# Calculated density of states near the Fermi level and change in volume per atom of hafnium-doped crystals that contain oxygen

For 6 hafnium-doped crystals that contain oxygen, we calculated the density of states near the Fermi level and change in volume per atom with PBEsol, using VASP 6.6.1, and the results are collected in the table below.

```
crystal,crystal structure,defect,DOS within 0.4 eV of the Fermi level (states/eV per atom),change in volume (%)
BaTi2As2O,P4/mmm,"Hf-doped, cell of 24 atoms",0.58,1.8
IrO2,rutile,"Hf-doped, cell of 24 atoms",0.44,2.3
Ti3WO8,Cmmm,"Hf-doped, cell of 24 atoms",0.44,2.2
TiO,NiAs type,"Hf-doped, cell of 36 atoms",0.43,1.4
VBO3,R-3c,"Hf-doped, cell of 40 atoms",0.40,2.8
ZrWCO,R3m,"Hf-doped, cell of 28 atoms",0.33,-0.1
```

Sorting the crystals by change in volume per atom brings no visible order to their density of states near the Fermi level. Of all the entries, Hf-doped VBO3 reaches the largest change in volume per atom, 2.8 %, whereas Hf-doped ZrWCO shows the smallest, −0.1 %.